The following table collects mean nearest-neighbour distance, density and band gap for 8 crystals of space group C2/m. These are calculated values, obtained with r2SCAN using the unnamed plane-wave code. The column with the mean atomic mass is not calculated. Its values follow from the formula of each crystal.

| crystal | mean nearest-neighbour distance (Å) | mean atomic mass (u) | density (g/cm³) | band gap (eV) |
|---|---|---|---|---|
| Cd4Pt3 | 2.722 | 147.84 | 12.1 | 0.00 |
| Co3Pd2PtO6 | 1.919 | 56.73 | 9.2 | 0.00 |
| VW2Si6 | 2.544 | 65.24 | 8.2 | 0.00 |
| Sr4TaRhO8 | 2.124 | 54.45 | 6.4 | 0.60 |
| NaSn2As2 | 2.767 | 82.05 | 5.2 | 0.00 |
| YSc2Cu3O6 | 1.906 | 38.79 | 4.8 | 2.59 |
| LiInO | 2.013 | 45.92 | 4.7 | 0.00 |
| NaFeO2 | 2.121 | 27.71 | 4.4 | 1.09 |

- If we compare the mean nearest-neighbour distance with the mean atomic mass, we see a general tendency for a larger mean nearest-neighbour distance to come with a higher mean atomic mass.
- An exception is NaFeO2. Its mean nearest-neighbour distance (2.121 Å) is larger than that of Co3Pd2PtO6 (1.919 Å), while its mean atomic mass (27.71 u) is lower than that of Co3Pd2PtO6 (56.73 u).
- Among the crystals in the table, NaSn2As2 has the largest mean nearest-neighbour distance (2.767 Å), and YSc2Cu3O6 has the smallest mean nearest-neighbour distance (1.906 Å).

The calculations describe each crystal as if it existed, but they do not show that it can be made, and some of these crystals exist only on paper.